Table of maximum atomic spin moments for crystals that contain iron

We calculated the maximum atomic spin moments of 10 crystals that contain iron with PBEsol, using VASP, and collected the results in the table below. The geometries come from an earlier relaxation with LDA. The mean atomic mass is not a calculated result. It follows directly from the formula.

| crystal | structure | max. spin moment of an atom (μB) | mean atomic mass (u) |
|---|---|---|---|
| MnFeNiPt | P4mm | 3.052 | 91.14 |
| Fe7CuC2 | P4/mmm | 2.979 | 47.85 |
| Fe2Co3Ni3 | P-4m2 | 2.645 | 58.07 |
| MnFe2Si | Heusler | 2.389 | 48.68 |
| Fe3CoB2 | Fmm2 | 1.724 | 41.35 |
| Fe3ReGe8 | C222 | 1.545 | 77.90 |
| CrFe3Ge8 | C222 | 1.358 | 66.71 |
| TiFe3Ge8 | C222 | 1.256 | 66.37 |
| MnFe3Ge8 | C222 | 1.237 | 66.96 |
| Fe2CuSe4 | spinel | 0.536 | 70.16 |

Comparing the maximum atomic spin moment with the mean atomic mass across the table shows no clear pattern. Looking at the maximum atomic spin moment, MnFeNiPt comes out on top with 3.052 μB, and Fe2CuSe4 comes last with 0.536 μB. The mean maximum atomic spin moment is 1.349 μB for the group of 4 crystals that contain germanium, against 2.221 μB outside that group.